Table of layer spacing, energy above the bulk and mean nearest-neighbour distance for sheets that contain platinum

Listed below are the layer spacing, energy above the bulk and mean nearest-neighbour distance of 10 sheets that contain platinum, each computed at the PET-OMat-S+D3(BJ) level with UPET 0.3.1.

```
crystal         form  layer spacing (Å)  energy above the bulk (J/m²)  mean nearest-neighbour distance (Å)
PtSn2Se4S2  2 layers               5.68                         0.438                                2.549
PtSnSe3S    2 layers               5.39                         0.513                                2.505
PtSnSe2S2   3 layers               5.33                         0.508                                2.478
Pt3Se5S     2 layers               4.98                         0.723                                2.470
Pt2Sn2SeS7  2 layers               5.48                         0.379                                2.463
HfPtS4      2 layers               5.71                         0.425                                2.429
PtSnS4      3 layers               5.28                         0.452                                2.425
Pt3SnS8     2 layers               5.02                         0.502                                2.408
Pt4SeS7     3 layers               4.78                         0.648                                2.398
PtS2        3 layers               4.74                         0.639                                2.389
```

Among these crystals, the energy above the bulk reached its maximum of 0.723 J/m² for Pt3Se5S and its minimum of 0.379 J/m² for Pt2Sn2SeS7. Crystals with a larger layer spacing generally had a lower energy above the bulk, although the trend was not strict. An exception was PtSnSe3S, whose layer spacing of 5.39 Å exceeded the 5.28 Å of PtSnS4, while its energy above the bulk of 0.513 J/m² was higher than the 0.452 J/m² of PtSnS4. The 6 crystals that contain tin had a mean energy above the bulk of 0.465 J/m², compared with 0.609 J/m² for the remainder.